## The density, formation energy, volume per atom and band gap of crystals with the spinel structure

The following table summarises the density, formation energy, volume per atom and band gap obtained so far for 10 crystals with the spinel structure. Every value comes from a calculation with PBE, run in VASP 6.6.1.

| crystal | density (g/cm³) | formation energy (eV/atom) | volume per atom (Å³) | band gap (eV) |
|---|---|---|---|---|
| Li2ZnCl4 | 2.594 | -1.548 | 20.21 | 4.142 |
| Sc2CdS4 | 3.459 | -1.560 | 22.67 | 0.948 |
| Ti2CuS4 | 3.797 | -1.162 | 17.96 | 0.000 |
| CaY2Se4 | 4.077 | -1.899 | 31.06 | 2.165 |
| ZnIn2S4 | 4.535 | -0.609 | 22.14 | 1.114 |
| ZnCo2S4 | 4.632 | -0.512 | 15.95 | 0.561 |
| Y2MnSe4 | 4.673 | -1.475 | 27.85 | 0.615 |
| Lu2CdS4 | 5.717 | -1.674 | 24.51 | 1.222 |
| AlCd2O4 | 5.831 | -1.467 | 12.85 | 0.000 |
| Co2CuSe4 | 6.550 | -0.318 | 18.01 | 0.000 |

The volume per atom ranges from 12.85 Å³ for AlCd2O4 up to 31.06 Å³ for CaY2Se4. On the whole, crystals with a larger volume per atom tend to have a lower formation energy, although the trend is not without exceptions.

This tendency does not hold everywhere. Co2CuSe4 has a larger volume per atom than AlCd2O4 (18.01 Å³ against 12.85 Å³), yet its formation energy of -0.318 eV/atom is higher than the -1.467 eV/atom of AlCd2O4. The comparison of Y2MnSe4 with Sc2CdS4 also runs against the trend, since Y2MnSe4 reaches a larger volume per atom (27.85 Å³ versus 22.67 Å³) but its formation energy (-1.475 eV/atom) is higher than that of Sc2CdS4 (-1.560 eV/atom). The mean volume per atom of the 3 crystals that contain selenium is 25.64 Å³. The crystals that remain have a mean volume per atom of 19.47 Å³.